### Point defects in crystals that contain boron: maximum gap near the Fermi level, maximum atomic spin moment, change in volume per atom and distance to the site's neighbours

The table below lists the maximum gap near the Fermi level, maximum atomic spin moment, change in volume per atom and distance to the site's neighbours of 6 point defects in crystals that contain boron, as calculated with r2SCAN in VASP.

```
crystal,crystal structure,defect,max. gap near the Fermi level (eV),max. spin moment of an atom (μB),change in volume (%),mean distance to neighbours (Å)
AlBN2,R3m,"Zn-doped, cell of 28 atoms",3.53,0.14,0.6,1.92
B6P,R-3m,"S-doped, cell of 28 atoms",1.02,0.35,0.9,1.88
ScBO3,R-3c,8.33% N,2.13,0.57,1.2,1.44
TlBS3,P2_1/c,25% Si,0.74,0.23,1.5,3.17
CuBS2,I-42d,"Be-doped, cell of 32 atoms",2.00,0.07,1.7,2.08
RbNa2BO3,Pmmn,"Ge-doped, cell of 28 atoms",1.89,0.24,6.0,1.77
```

For most pairs of crystals in the table, the one with the larger maximum atomic spin moment has the smaller distance to the site's neighbours. The tendency does not hold for S-doped B6P and Ge-doped RbNa2BO3. With a maximum atomic spin moment of 0.35 μB, S-doped B6P exceeds Ge-doped RbNa2BO3 (0.24 μB) in this respect, but its distance to the site's neighbours of 1.88 Å is larger than that of Ge-doped RbNa2BO3, which is 1.77 Å. Among the crystals listed, TlBS3 with 25% Si has the largest distance to the site's neighbours, at 3.17 Å, and ScBO3 with 8.33% N the smallest, at 1.44 Å.